Here 9 point defects in crystals that contain phosphorus are listed with maximum atomic spin moment and maximum gap near the Fermi level. These values were calculated in CP2K with LDA. The structures used here come from an earlier relaxation with PBEsol.

\begin{tabular}{lrrrr}
\hline
crystal & crystal structure & defect & max. spin moment of an atom (μB) & max. gap near the Fermi level (eV) \\
\hline
AlGa2In2P5 & Cm & Ga-on-P antisite (next to 2 Al, 1 Ga and 1 In), cell of 30 atoms & 0.00 & 0.8 \\
Al2GaP3 & P3m1 & P-on-Ga antisite, cell of 24 atoms & 0.00 & 0.4 \\
Ga2AsP & P-4m2 & P interstitial, cell of 33 atoms & 0.27 & 0.3 \\
Al2AsP & R3m & As vacancy, +1.2\% biaxial strain in the (0001) plane, cell of 27 atoms & 0.31 & 1.4 \\
AlGaInP3 & C2 & In vacancy (site 2 of 2), cell of 35 atoms & 0.33 & 1.3 \\
AlPO4 & I-4 & Al-on-P antisite, −1.5\% biaxial strain in the (001) plane, cell of 48 atoms & 0.50 & 5.1 \\
Na3AlP2 & Ibam & Si-doped, cell of 24 atoms & 0.58 & 0.8 \\
TlPF6 & R-3m & Cd-doped, −1\% biaxial strain in the (0001) plane, cell of 32 atoms & 0.96 & 2.8 \\
PH4F & P6\_3mc & O-doped, cell of 36 atoms & 0.96 & 5.2 \\
\hline
\end{tabular}

The table shows a tendency. As the maximum gap near the Fermi level grows, the maximum atomic spin moment mostly grows as well. One exception is the As vacancy in Al2AsP. Its maximum gap near the Fermi level of 1.4 eV exceeds the 0.8 eV of Si-doped Na3AlP2. Its maximum atomic spin moment, 0.31 μB, is nevertheless smaller than the 0.58 μB of Si-doped Na3AlP2. The mean maximum gap near the Fermi level is 0.7 eV for crystals that contain gallium. There are 4 of them. The remaining crystals average 3.1 eV.